Calculations with PET-MAD-S 1.6+D3(BJ) in UPET give the mean nearest-neighbour distance and surface energy shown here. The set holds 6 films that contain ruthenium.

| crystal | crystal structure | film | mean nearest-neighbour distance (Å) | surface energy (J/m²) |
|---|---|---|---|---|
| Al4RuOs(100) | C2/m | 16.7 Å | 2.5760 | 2.1 |
| RuSi(001) | P2_13 | 7.0 Å | 2.4193 | 2.8 |
| RuP3(001) | P-1 | 10.9 Å | 2.2194 | 2.0 |
| Ru2SiGe(100) | P2_1 | 9.5 Å | 2.4356 | 2.4 |
| GaRu2P(100) | P2_1 | 9.4 Å | 2.3224 | 2.6 |
| RuGe(001) | P2_13 | 12.0 Å | 2.4611 | 2.3 |

The largest mean nearest-neighbour distance belongs to Al4RuOs(100) (2.5760 Å). The smallest mean nearest-neighbour distance belongs to RuP3(001) (2.2194 Å). Mean nearest-neighbour distance and surface energy do not follow each other in any clear way in this set.